Calculated values of densities for 10 crystals that contain tin follow. Method: PBEsol, program: VASP. Mean atomic mass needs no calculation. The formula fixes it.

| crystal | mean atomic mass (u) | density (g/cm³) |
|---|---|---|
| La8SnPb5 (I-4) | 161.9 | 8.1 |
| ZnSnTe2 (P4/mmm) | 109.8 | 6.8 |
| CdSnTeSe (P3m1) | 109.4 | 5.6 |
| In2CdSnAs3P (P1) | 89.6 | 5.4 |
| Fe6PdSn4 (R-3m) | 83.3 | 9.2 |
| ZnAu2SnO4 (P-3m1) | 80.3 | 9.6 |
| VGe2Sn (P-4m2) | 78.7 | 5.2 |
| Mn5FeSn2 (Amm2) | 71.0 | 9.0 |
| Si5GeSnPb (Cm) | 67.4 | 4.7 |
| SiSn5C6 (P31m) | 57.8 | 6.5 |

The density is highest for ZnAu2SnO4 at 9.6 g/cm³ and lowest for Si5GeSnPb at 4.7 g/cm³. Knowing the density of an entry says little about its mean atomic mass in this table.